Computed mean nearest-neighbour distance, effective hole mass and effective electron mass across crystals that contain aluminium

Calculated with PBEsol in Quantum ESPRESSO, the mean nearest-neighbour distance, effective hole mass and effective electron mass of 8 crystals that contain aluminium are collected in the table below.

| crystal | structure | mean nearest-neighbour distance (Å) | hole mass (mₑ) | electron mass (mₑ) |
|---|---|---|---|---|
| Sc3AlInN5 | R3m | 2.20 | 0.604 | 0.46 |
| AlBN2 | R-3m | 1.86 | 0.680 | 0.44 |
| AlBiO3 | R3m | 1.95 | 1.386 | 0.29 |
| InAlN2 | P-4m2 | 1.97 | 0.334 | 0.15 |
| Al4GaSb2As3 | I-4m2 | 2.52 | 0.178 | 0.12 |
| AlIn3N4 | Cm | 2.02 | 0.183 | 0.07 |
| Al2Ga2InAs5 | I-4m2 | 2.48 | 0.113 | 0.05 |
| AlGa2InAs4 | P-4m2 | 2.48 | 0.074 | 0.03 |

Where the mean nearest-neighbour distance is larger, the effective hole mass is usually smaller. Al4GaSb2As3 and AlGa2InAs4 run against this tendency: Al4GaSb2As3 has the larger mean nearest-neighbour distance (2.52 Å against 2.48 Å), yet its effective hole mass is larger, 0.178 mₑ against 0.074 mₑ. At 2.52 Å, the mean nearest-neighbour distance of Al4GaSb2As3 is the largest in the set, and at 1.86 Å, that of AlBN2 is the smallest.